The maximum atomic spin moments of 18 crystals of four elements are listed below. They were computed with SIESTA, using LDA. Before these calculations, the structures were relaxed with PBE+D3(BJ). Unlike the other columns, the mean atomic mass comes from the formula alone.

\begin{tabular}{lrrr}
\hline
crystal & structure & mean atomic mass (u) & max. spin moment of an atom (μB) \\
\hline
NbReSe2S2 & P3m1 & 84 & 0.00 \\
MgCuBr3Cl & Cm & 61 & 0.00 \\
TaMoTeSe3 & P3m1 & 107 & 0.00 \\
TaReSeS3 & P3m1 & 90 & 0.00 \\
Nb2ReWS8 & P3m1 & 68 & 0.00 \\
ReWMo2S8 & P3m1 & 68 & 0.00 \\
TiReSeS3 & P3m1 & 68 & 0.01 \\
V2Re2TeS7 & P3m1 & 69 & 0.01 \\
TaReMo2S8 & P3m1 & 68 & 0.19 \\
V2TeSeS2 & P3m1 & 62 & 0.40 \\
VWMo2Se8 & P-6m2 & 88 & 0.50 \\
VAsTe2Se2 & P2/m & 90 & 0.88 \\
Zr2HfVSe8 & C2/m & 87 & 1.20 \\
NbVSn2Se8 & P2/m & 84 & 1.46 \\
YVTe2Se2 & P-6m2 & 92 & 1.54 \\
VCuPCl & Pmm2 & 45 & 1.73 \\
VAlAs2I2 & Amm2 & 80 & 2.36 \\
MnBi2Te2Se2 & R-3m & 127 & 4.36 \\
\hline
\end{tabular}

The mean maximum atomic spin moment is 0.08 μB for the 8 crystals that contain sulfur. It is 1.40 μB for the remaining crystals. In this table, the mean atomic mass and the maximum atomic spin moment show no clear relation.